# Calculated minimum optical phonon frequency, elastic constant C44, elastic constant C11 and formation energy for crystals of space group F-43m

Take 9 crystals of space group F-43m. Their minimum optical phonon frequency, elastic constant C44, elastic constant C11 and formation energy were worked out with PET-OMat-S in UPET 0.3.1, and that is what the table shows.

| crystal | min. optical phonon at Γ (cm⁻¹) | C44 (GPa) | C11 (GPa) | formation energy (eV/atom) |
|---|---|---|---|---|
| LiMgAuSn | 94 | 32.7 | 55.2 | −0.399 |
| Mn4AlCuSe8 | 73 | 31.2 | 81.3 | −0.502 |
| AlNi4CuSe8 | 90 | 35.3 | 107.9 | −0.326 |
| AlNiAg2 | 127 | 34.3 | 115.3 | −0.053 |
| Cu2PdSn | 114 | 47.9 | 119.0 | −0.171 |
| ZnNiAuRh | 118 | 90.7 | 154.7 | −0.092 |
| Mn2FeCo | 216 | 123.5 | 199.3 | 0.044 |
| ScZrIr4 | −62 | 127.0 | 332.9 | −0.730 |
| TaW2Mo | 165 | 96.6 | 419.8 | −0.107 |

Looking across the table, a higher minimum optical phonon frequency tends to come with a higher formation energy. An exception is LiMgAuSn: its minimum optical phonon frequency is higher than that of AlNi4CuSe8 (94 cm⁻¹ against 90 cm⁻¹), yet its formation energy is lower (−0.399 eV/atom against −0.326 eV/atom). Of all the crystals here, the formation energy is highest for Mn2FeCo (0.044 eV/atom) and lowest for ScZrIr4 (−0.730 eV/atom).

One thing to watch in this table is how imaginary frequencies are written. They show up as negative numbers, and any negative entry tells us the structure isn't stable in this form. Some of these crystals exist only on paper, and calculations of this kind don't show whether all of them can be made.